This table covers 11 crystals of two elements. Their density and mean nearest-neighbour distance were obtained from calculations with vdW-DF-cx in Quantum ESPRESSO. The mean atomic mass is given by the composition alone and requires no calculation of the crystal.

```
crystal    structure  density (g/cm³)  mean nearest-neighbour distance (Å)  mean atomic mass (u)
SiGe     zinc blende              3.9                               2.3982                 50.36
BAs         P6_3/mmc              4.0                               1.9533                 42.87
GaS        rock salt              4.8                               2.6010                 50.89
GeO        rock salt              5.6                               2.3556                 44.31
SnO        rock salt              6.9                               2.5282                 67.35
MoP          WC type              7.4                               2.4455                 63.46
CdO        CsCl type              8.8                               2.5021                 64.20
HfAl          P4/mmm              9.3                               2.9468                102.74
TaAl          P4/mmm             10.5                               2.8039                103.97
HfB2          P6/mmm             11.4                               2.0360                 66.70
Ag3Hg     Cu3Au type             12.3                               2.9213                131.05
```

Where the density is higher, the mean atomic mass is usually higher too. Take CdO and SnO. The density of CdO is higher, 8.8 g/cm³ against 6.9 g/cm³, but its mean atomic mass, 64.20 u, is lower than that of SnO, 67.35 u.

Heavier atoms would by themselves raise the density of SnO relative to CdO. They occupy more room, however (16.161 Å³ against 12.058 Å³ per atom), and this makes SnO the less dense crystal. The density ranges from 3.9 g/cm³ for SiGe to 12.3 g/cm³ for Ag3Hg.